## Results for films with (010) faces that contain silicon: mean nearest-neighbour distance and work function

The table lists the mean nearest-neighbour distance and work function of 9 films with (010) faces that contain silicon, calculated with PBE in CP2K 2026.2.

```
crystal         crystal structure                    film  mean nearest-neighbour distance (Å)  work function (eV)
ZrTiSi2(010)                    –  8 Å, Zr at the surface                               2.6330                3.37
TiSi2(010)                   Immm                  11.9 Å                               2.6230                4.44
TiWSi2(010)                     –   8 Å, W at the surface                               2.6210                4.39
Al2WMoSi2(010)                  –  8 Å, Al at the surface                               2.6055                3.43
Pt2SiGe(010)               P2_1/m                   7.3 Å                               2.4255                4.65
TiIrSi2(010)                    –  9 Å, Si at the surface                               2.3999                4.82
RhSi(010)                  P2_1/c                   4.6 Å                               2.3866                4.93
PtIrSi2(010)               P2_1/m                   3.6 Å                               2.3762                4.75
VCoSi(010)                   Pnma                   3.5 Å                               2.2322                4.65
```

The work function ranges from 3.37 eV for ZrTiSi2(010) to 4.93 eV for RhSi(010). The work function generally runs against the mean nearest-neighbour distance: a larger mean nearest-neighbour distance mostly comes with a smaller work function. Compare TiIrSi2(010) and VCoSi(010): the mean nearest-neighbour distance is 2.3999 Å for TiIrSi2(010) and 2.2322 Å for VCoSi(010), yet the work function of TiIrSi2(010), 4.82 eV, is larger than that of VCoSi(010), 4.65 eV. With 2.6210 Å and 2.6055 Å, the mean nearest-neighbour distance of TiWSi2(010) and Al2WMoSi2(010) is almost equal. Their work function differs clearly, 4.39 eV for TiWSi2(010) and 3.43 eV for Al2WMoSi2(010).